## Results for crystals of space group Pmm2: band gap and maximum atomic spin moment

The following table contains calculated band gap and maximum atomic spin moment for 6 crystals of space group Pmm2. The calculations were done with HSE06 in VASP 6.6.1. Prior to these calculations, the crystal structures were relaxed with rev-vdW-DF2. Unlike the other columns, the mean atomic mass was not calculated but obtained from the formula.

```
crystal    band gap (eV)  max. spin moment of an atom (μB)  mean atomic mass (u)
AlFeBi2O6            3.0                              4.15                 59.68
Cr2BiIBr2            0.0                              3.77                 99.95
Cr2PIBr2             0.0                              3.51                 70.28
CrGaS2Br2            1.6                              3.08                 57.61
AlCoBi2O6            2.3                              3.06                 59.99
CrAlCl2O2            3.6                              2.93                 30.31
```

- Crystals with a higher mean atomic mass tend to have a smaller band gap, although the trend is not without exceptions.
- The tendency does not hold for AlFeBi2O6 and CrGaS2Br2. The mean atomic mass of AlFeBi2O6 is higher (59.68 u, against 57.61 u for CrGaS2Br2). Its band gap is larger (3.0 eV, against 1.6 eV).
- The 3 crystals that contain oxygen have a mean band gap of 3.0 eV, compared with 0.5 eV for the others.

Some of the crystals considered here exist only on paper, and these calculations do not establish whether they can be made.